r2SCAN+SOC calculations performed in the unnamed plane-wave code provide the volume per atom, density and minimum direct gap of the 11 crystals that contain tin collected here. Unlike the other columns, the mean atomic mass is determined by the formula alone and was not calculated.

\begin{tabular}{lrrrr}
\hline
crystal & volume per atom (Å³) & density (g/cm³) & minimum direct gap (eV) & mean atomic mass (u) \\
\hline
Cs2SnBr6 (Fm-3m) & 36.82 & 4.329 & 1.7 & 95.99 \\
NaGaSnS4 (I-4) & 26.03 & 3.095 & 2.9 & 48.52 \\
Si4Sn (R3m) & 22.81 & 3.364 & 0.5 & 46.21 \\
Cu2ZnSnS4 (P-42c) & 19.81 & 4.603 & 0.4 & 54.93 \\
Sr2ZrSnO6 (Fm-3m) & 13.80 & 5.789 & 5.0 & 48.12 \\
Sr2HfSnO6 (Fm-3m) & 13.65 & 6.915 & 4.9 & 56.84 \\
Cd2SnO4 (Pbam) & 12.68 & 7.623 & 1.1 & 58.22 \\
SnO2 (Pbca) & 12.62 & 6.608 & 2.0 & 50.24 \\
SnO2 (rutile) & 12.08 & 6.903 & 1.8 & 50.24 \\
Hf3SnO8 (I-42m) & 11.21 & 9.657 & 4.5 & 65.18 \\
Hf3SnO8 (P-4m2) & 11.20 & 9.666 & 3.3 & 65.18 \\
\hline
\end{tabular}

No crystal in the table exceeds the volume per atom of Cs2SnBr6 (36.82 Å³), and none falls below that of Hf3SnO8 (P-4m2) (11.20 Å³). A larger volume per atom is, for most entries, accompanied by a lower density. The trend does not hold for Sr2HfSnO6 and SnO2 (Pbca). Although the volume per atom of Sr2HfSnO6, 13.65 Å³, is larger than that of SnO2 (Pbca), 12.62 Å³, the density of Sr2HfSnO6 (6.915 g/cm³) is higher than that of SnO2 (Pbca) (6.608 g/cm³). That Sr2HfSnO6 is denser than SnO2 (Pbca) while having the larger volume per atom is explained by the heavier atoms of Sr2HfSnO6, with a mean atomic mass of 56.84 u against 50.24 u. Density is mean atomic mass divided by volume per atom, so this is the whole explanation. For the crystals that contain oxygen, 7 in number, the volume per atom averages 12.46 Å³. The others average 26.37 Å³. Calculations such as these cannot establish that every crystal listed can be made. Some of them exist only on paper.